How crystals of space group P4/mmm compare: density, density of states near the Fermi level and mean nearest-neighbour distance

The table lists 13 crystals of space group P4/mmm. For each one it gives the density, density of states near the Fermi level and mean nearest-neighbour distance. All values were calculated with r2SCAN in VASP 6.6.1.

| crystal | density (g/cm³) | DOS within 0.2 eV of the Fermi level (states/eV per atom) | mean nearest-neighbour distance (Å) |
|---|---|---|---|
| Mg3Cu2P2S | 3.8 | 0.430 | 2.514 |
| MgAuPd6 | 11.6 | 0.972 | 2.774 |
| Sr2NbBiO6 | 6.3 | 0.124 | 2.228 |
| Ba2HfRuO6 | 7.9 | 0.188 | 2.196 |
| ScP2S4Cl | 2.5 | 0.259 | 2.363 |
| Cu6AuSn | 10.7 | 0.301 | 2.656 |
| Sr2VInO6 | 5.6 | 0.076 | 2.100 |
| MgTaN2 | 9.5 | 0.170 | 2.128 |
| Ba2NbFeO6 | 6.4 | 0.148 | 2.149 |
| TaCrN2 | 10.8 | 0.415 | 2.139 |
| SrCaTa2O6 | 7.5 | 0.236 | 2.169 |
| Al4CoNi2Pt | 8.1 | 0.441 | 2.496 |
| HgCdSe2 | 8.4 | 0.298 | 2.858 |

Crystals with a higher density of states near the Fermi level mostly have a larger mean nearest-neighbour distance as well. The rule is not strict, though. Not every crystal fits. TaCrN2 has a higher density of states near the Fermi level than Sr2NbBiO6, 0.415 states/eV per atom against 0.124 states/eV per atom. Yet its mean nearest-neighbour distance is smaller, 2.139 Å against 2.228 Å. Al4CoNi2Pt and HgCdSe2 also go against the trend. Al4CoNi2Pt has the higher density of states near the Fermi level, 0.441 states/eV per atom against 0.298 states/eV per atom. Yet its mean nearest-neighbour distance is smaller, at 2.496 Å against 2.858 Å. The mean nearest-neighbour distance ranges from 2.100 Å for Sr2VInO6 up to 2.858 Å for HgCdSe2.